Calculated values of surface energy and mean nearest-neighbour distance for films with (11-20) faces

We calculated the surface energy and mean nearest-neighbour distance of 15 films with (11-20) faces with PET-MAD-S 1.6, using UPET, and collect the results in the table below.

| crystal | crystal structure | film | surface energy (J/m²) | mean nearest-neighbour distance (Å) |
|---|---|---|---|---|
| CaAgAs(11-20) | P6_3/mmc | 11.1 Å | 0.924 | 2.709 |
| Pb2PF(11-20) | R-3m | 6.2 Å | 0.619 | 2.594 |
| GeSnTeS(11-20) | R3m | 6.3 Å | 0.406 | 2.566 |
| TaCu(11-20) | WC type | 5.6 Å | 1.989 | 2.562 |
| In5As3P2(11-20) | R3m | 4.3 Å | 0.523 | 2.539 |
| Li4CdP2(11-20) | R-3m | 6.6 Å | 0.594 | 2.425 |
| Al2Ga2InAs5(11-20) | R3m | 4.0 Å | 0.569 | 2.420 |
| GaInP2(11-20) | R3m | 6.0 Å | 0.789 | 2.385 |
| Zr2AlC(11-20) | P6_3/mmc | 8.2 Å | 2.082 | 2.332 |
| Al2BAs3(11-20) | P3m1 | 3.8 Å | 0.528 | 2.185 |
| ZrHfN2(11-20) | P-6m2 | 7.9 Å | 2.679 | 2.172 |
| WMoC2(11-20) | P-6m2 | 7.2 Å | 3.735 | 2.109 |
| Ti4C3N(11-20) | R-3m | 4.6 Å | 3.950 | 2.095 |
| TiTaNbC3(11-20) | P3m1 | 6.2 Å | 3.618 | 2.070 |
| MoN(11-20) | P6_3/mmc | 4.2 Å | 2.629 | 2.050 |

The highest surface energy in the table belongs to Ti4C3N(11-20) (3.950 J/m²) and the lowest surface energy to GeSnTeS(11-20) (0.406 J/m²). For the majority of entries, a crystal whose mean nearest-neighbour distance is larger than that of another has a lower surface energy.

For TaCu(11-20) and Al2BAs3(11-20) the trend is reversed: TaCu(11-20) has the larger mean nearest-neighbour distance of the two (2.562 Å against 2.185 Å), while its surface energy is higher (1.989 J/m² against 0.528 J/m²). Another deviation is found when CaAgAs(11-20) is compared with In5As3P2(11-20). The larger mean nearest-neighbour distance belongs to CaAgAs(11-20) (2.709 Å, compared with 2.539 Å for In5As3P2(11-20)), but the surface energy of CaAgAs(11-20), 0.924 J/m², is higher than that of In5As3P2(11-20), 0.523 J/m².